## Computed density of states near the Fermi level and net spin moment per atom for films with (111) faces

This table brings together 6 films with (111) faces and their density of states near the Fermi level and net spin moment per atom. The numbers come from WC calculations run in SIESTA. Before these calculations, all structures were relaxed with PBEsol.

```
crystal	crystal structure	film	DOS within 0.2 eV of the Fermi level (states/eV per atom)	net moment per atom (μB)
Fe3Pt(111)	Cu3Au type	8.5 Å	1.14	2.18
Mn2Co3Ni3(111)	–	8 Å, Co at the surface	1.22	1.65
MnNi3(111)	–	8 Å, Ni at the surface	1.13	1.27
Mn2Ni3Pd3(111)	–	8 Å, Pd at the surface	1.04	1.18
Mn3Ge(111)	Cu3Au type	4.1 Å	0.94	0.69
Rb2OsBr6(111)	Fm-3m	11.9 Å	0.59	0.22
```

No crystal here goes above the net spin moment per atom of Fe3Pt(111), which is 2.18 μB, or below that of Rb2OsBr6(111), which is 0.22 μB. A higher density of states near the Fermi level mostly goes with a larger net spin moment per atom here, although the trend is not strict. Mn2Co3Ni3(111) goes against this: its density of states near the Fermi level is higher than that of Fe3Pt(111) (1.22 states/eV per atom against 1.14 states/eV per atom), yet its net spin moment per atom is smaller (1.65 μB against 2.18 μB). The density of states near the Fermi level of Fe3Pt(111), 1.14 states/eV per atom, is very close to that of MnNi3(111), 1.13 states/eV per atom. Their net spin moment per atom is not: 2.18 μB for Fe3Pt(111) and 1.27 μB for MnNi3(111).